**Volume per atom and density for a set of crystals of three elements**

This table gives calculated values of the volume per atom and density for 14 crystals of three elements. The calculations used SCAN as implemented in VASP. The mean atomic mass in the table is not a result of the calculations but follows directly from the chemical formula.

| crystal | mean atomic mass (u) | volume per atom (Å³) | density (g/cm³) |
|---|---|---|---|
| MgPbSe2 (P4/mmm) | 97.4 | 25.398 | 6.366 |
| Cd4Te3S (P-43m) | 108.1 | 32.273 | 5.560 |
| Pd6Si2Ge (P-6) | 85.3 | 14.214 | 9.960 |
| CoRuB2 (P2_1/m) | 45.4 | 8.587 | 8.780 |
| YPtGe (half-Heusler) | 118.9 | 21.613 | 9.133 |
| CsHgF3 (cubic perovskite) | 78.1 | 19.229 | 6.744 |
| Pb3Te2Se (P-3m1) | 159.3 | 32.486 | 8.142 |
| Si3Ge3Sn2 (R3m) | 67.4 | 24.596 | 4.553 |
| TiTaRu2 (P4/mmm) | 107.7 | 14.758 | 12.123 |
| ScNbO4 (P-4m2) | 33.6 | 10.541 | 5.300 |
| YPtSn (half-Heusler) | 134.2 | 23.654 | 9.423 |
| Zr6TiTe2 (P-62m) | 94.5 | 21.881 | 7.171 |
| In4CN3 (Pm-3m) | 64.2 | 12.861 | 8.285 |
| LiGaO2 (I4_1/amd) | 27.2 | 8.623 | 5.231 |

Of the crystals in the table, Pb3Te2Se has the largest volume per atom at 32.486 Å³, and CoRuB2 has the smallest, at 8.587 Å³. On the whole, the volume per atom and the mean atomic mass rise together: where the volume per atom is larger, the mean atomic mass is mostly higher too. Si3Ge3Sn2 and TiTaRu2 go against this tendency. The volume per atom of Si3Ge3Sn2 is larger (24.596 Å³ against 14.758 Å³), while its mean atomic mass is lower: 67.4 u against 107.7 u. Of the crystals listed, 3 contain tellurium. Their mean volume per atom is 28.880 Å³, while that of the others is 16.734 Å³.